### Density of states near the Fermi level and maximum atomic spin moment for a set of crystals of space group I4/mmm

The table below lists the density of states near the Fermi level and maximum atomic spin moment of 16 crystals of space group I4/mmm, all calculated with PBEsol in VASP 6.6.1. The crystal structures used here had been relaxed beforehand with PBE.

```
crystal   DOS within 0.2 eV of the Fermi level (states/eV per atom)  max. spin moment of an atom (μB)
TiAl2Ni                                                       1.065                             0.152
BaCo2As2                                                      0.782                             0.460
TiAl2Co                                                       0.821                             0.670
LiTlRu2                                                       1.318                             0.689
Ni3Pt2                                                        1.664                             0.709
Sr2VO4                                                        0.337                             0.745
TiAl2Rh                                                       0.893                             0.870
TiAl2Ir                                                       0.825                             0.929
CsMn2P2                                                       0.673                             1.858
Fe3C2                                                         0.965                             2.082
Fe3Ni2                                                        0.660                             2.632
Fe3Pt2                                                        0.845                             2.814
MnFe3Ni4                                                      0.942                             2.993
MnNi4Cu3                                                      0.956                             3.266
MnNi4Ag3                                                      0.989                             3.645
BaMnSb2                                                       0.809                             3.792
```

No clear trend links the density of states near the Fermi level to the maximum atomic spin moment among the entries listed.